## Single layers: band gap and mean nearest-neighbour distance

Below are the band gap and mean nearest-neighbour distance of 16 single layers. All values were calculated with PBEsol in GPAW.

```
crystal         band gap (eV)  mean nearest-neighbour distance (Å)
TiMoTe2S2                 0.0                                2.486
ZrHf2SnTe3Se4S            0.0                                2.671
CrMoGe2Se6                0.0                                2.426
Zr2Sn2Te3SeS4             0.0                                2.635
CuBr2                     0.0                                2.543
Nb2Se3S                   0.0                                2.511
ZrWS4                     0.0                                2.445
Cu3SnO4                   0.0                                1.971
Sb2AsPSe8                 0.3                                2.326
In3Sb3Te6SeS2             0.5                                2.832
Sb4SeS5                   1.2                                2.508
CdGe5O6                   1.3                                1.978
HgGeBr6                   1.5                                2.533
In3Te2S                   1.8                                2.626
Ga2In4Se3S3               1.8                                2.476
Sb2AsPO8                  3.4                                1.693
```

The mean nearest-neighbour distance ranges from 1.693 Å for Sb2AsPO8 to 2.832 Å for In3Sb3Te6SeS2. No clear connection between the mean nearest-neighbour distance and the band gap can be seen in this table. The mean nearest-neighbour distance is almost equal for Zr2Sn2Te3SeS4 and In3Te2S, at 2.635 Å and 2.626 Å, while the band gap differs clearly, at 0.0 eV and 1.8 eV.